The following table covers 10 crystals of space group I4/mmm. The elastic constant C12, density and transverse speed of sound given there were calculated in UPET with PET-OMAD-S.

```
crystal,C12 (GPa),density (g/cm³),transverse speed of sound (km/s)
Sr2Bi,13.12,5.620,1.883
CaRu2P2,101.09,6.466,3.531
YPd2Si2,77.38,7.146,2.712
Sn4PbSe5,60.08,6.692,1.812
LuPd2Si2,92.56,9.043,2.161
YRu2Ge2,89.01,8.384,2.591
Ge3Te2S,58.01,5.926,2.396
Ta8W,166.83,17.276,1.321
Sc3In2N5,75.67,6.142,4.442
KAgO,26.29,4.176,1.743
```

In the table, Sc3In2N5 has the highest transverse speed of sound and Ta8W the lowest transverse speed of sound, with values of 4.442 km/s and 1.321 km/s respectively. As far as this table shows, the elastic constant C12 gives no clear indication of the transverse speed of sound.